## Computed ionisation energy and band gap across single layers

For each of 8 single layers, the table gives the ionisation energy and band gap as calculated with RPBE+D3 in GPAW. Before the calculations, the structures were relaxed using PBE+D3(BJ).

```
crystal	ionisation energy (eV)	band gap (eV)
MgZnCl4	7.8	4.71
BiSb3Te4Se2	4.7	0.82
BiSbS3	5.5	1.54
Sb2Te3	4.8	0.79
BiSbTe3	4.8	0.94
SnS2	6.7	1.67
Sb2Se3	4.9	0.90
SbBr3	6.3	2.55
```

- As a tendency, a higher ionisation energy goes with a larger band gap.
- Sb2Te3 and BiSb3Te4Se2 run against this: Sb2Te3 has the higher ionisation energy (4.8 eV against 4.7 eV), yet its band gap is smaller, 0.79 eV against 0.82 eV.
- Splitting the table, the 3 crystals that contain tellurium give a mean band gap of 0.85 eV, and the rest give 2.27 eV.